Results for crystals that contain indium: mean nearest-neighbour distance, effective hole mass and minimum direct gap

The following table holds mean nearest-neighbour distance, effective hole mass and minimum direct gap of 9 crystals that contain indium, as computed with PBE+D3(BJ) in GPAW.

| crystal | mean nearest-neighbour distance (Å) | hole mass (mₑ) | minimum direct gap (eV) |
|---|---|---|---|
| InBiSe3 (R3m) | 2.7941 | 0.386 | 0.76 |
| GaInSeS (Pm) | 2.4879 | 0.243 | 0.71 |
| Ga7InSe4S4 (Cm) | 2.4177 | 0.298 | 1.04 |
| Al2Ga5InSe8 (P3m1) | 2.4944 | 0.280 | 0.91 |
| Ga7InSe7S (P3m1) | 2.4765 | 0.227 | 0.78 |
| Ga4In2Se3S3 (Cm) | 2.4320 | 0.265 | 0.85 |
| Ga7InS8 (P3m1) | 2.3786 | 0.392 | 1.34 |
| Ga3InSe2S2 (Pm) | 2.4203 | 0.275 | 0.99 |
| Ga5In3Se8 (Cm) | 2.5130 | 0.167 | 0.53 |

- The table shows the effective hole mass mostly following the minimum direct gap: larger minimum direct gap, larger effective hole mass.
- Compare Ga3InSe2S2 with InBiSe3: the minimum direct gap of Ga3InSe2S2 is larger (0.99 eV against 0.76 eV), and still its effective hole mass is smaller, at 0.275 mₑ against 0.386 mₑ.
- For the effective hole mass, Ga7InS8 leads the table with 0.392 mₑ, and Ga5In3Se8 comes last with 0.167 mₑ.